**Crystals that contain copper: calculated formation energy, mean nearest-neighbour distance and density**

For 12 crystals that contain copper, the formation energy, mean nearest-neighbour distance and density were calculated with PBE in Quantum ESPRESSO. The values are collected in the following table. The column with the mean atomic mass is derived from the formula and not from any calculation.

<table>
<tr><th>crystal</th><th>structure</th><th>formation energy (eV/atom)</th><th>mean atomic mass (u)</th><th>mean nearest-neighbour distance (Å)</th><th>density (g/cm³)</th></tr>
<tr><td>Al3Cu3N2F6</td><td>P-4m2</td><td>−1.622</td><td>29.5</td><td>1.9616</td><td>4.52</td></tr>
<tr><td>AlCu</td><td>P3m1</td><td>−0.058</td><td>45.3</td><td>2.5721</td><td>5.43</td></tr>
<tr><td>NiCuS2</td><td>P-6m2</td><td>−0.165</td><td>46.6</td><td>2.1798</td><td>4.72</td></tr>
<tr><td>ZnCuRh4O8</td><td>F-43m</td><td>−0.781</td><td>47.8</td><td>2.0396</td><td>6.94</td></tr>
<tr><td>CoNi2Cu</td><td>P-6m2</td><td>0.023</td><td>60.0</td><td>2.4746</td><td>8.96</td></tr>
<tr><td>CoNiCuGe2</td><td>Pm</td><td>−0.175</td><td>65.3</td><td>2.4308</td><td>8.27</td></tr>
<tr><td>Cu5Mo</td><td>P6_322</td><td>0.285</td><td>68.9</td><td>2.5877</td><td>9.04</td></tr>
<tr><td>In2CuAgSe2S2</td><td>C2</td><td>−0.441</td><td>77.9</td><td>2.4395</td><td>5.14</td></tr>
<tr><td>MgCu2Te2</td><td>P-4m2</td><td>−0.250</td><td>81.3</td><td>2.7116</td><td>5.51</td></tr>
<tr><td>CuRu</td><td>C2/m</td><td>0.214</td><td>82.3</td><td>2.5041</td><td>10.48</td></tr>
<tr><td>TaCu5</td><td>P6_322</td><td>0.156</td><td>83.1</td><td>2.5889</td><td>10.61</td></tr>
<tr><td>CuSbSe2</td><td>R3m</td><td>−0.013</td><td>85.8</td><td>2.5236</td><td>5.37</td></tr>
</table>

For most pairs of crystals, the one with the higher density also has the higher formation energy. One counterexample is ZnCuRh4O8, whose density of 6.94 g/cm³ is higher than that of NiCuS2 (4.72 g/cm³). Its formation energy of −0.781 eV/atom is nevertheless lower than the −0.165 eV/atom found for NiCuS2. The highest density in the table belongs to TaCu5 (10.61 g/cm³), the lowest to Al3Cu3N2F6 (4.52 g/cm³). PBE tends to give slightly larger volumes than measured, so the resulting densities are slightly too low.